Values of bulk modulus and elastic constant C44 for 11 crystals of space group P-3m1 are given below. They were calculated with UPET at the PET-OMat-S level.

```
crystal      bulk modulus (GPa)  C44 (GPa)
CoCu                     165.05      51.67
NiPdSn2                  106.77      61.49
Mn3Ga2Co6Sb              182.60      79.73
Y3Si2I                    42.37      29.84
Ni3Au5Sn8                 83.05      35.20
Mg3TeSe2                  55.33      36.36
LuSc2N3                  185.57     141.54
Zn2SnTe2Se                50.98      20.89
Mn3Al2Co6Sb              189.56      88.62
Al6Cu2Ru                 100.25      35.62
MoSe2O9                  125.10     161.01
```

The elastic constant C44 and the bulk modulus tend to increase together in this table. The tendency does not hold for MoSe2O9 and Mn3Ga2Co6Sb. Here MoSe2O9 has the higher elastic constant C44, 161.01 GPa against 79.73 GPa, but a lower bulk modulus, 125.10 GPa against 182.60 GPa. The highest elastic constant C44 is found for MoSe2O9, with 161.01 GPa. The lowest is found for Zn2SnTe2Se, with 20.89 GPa.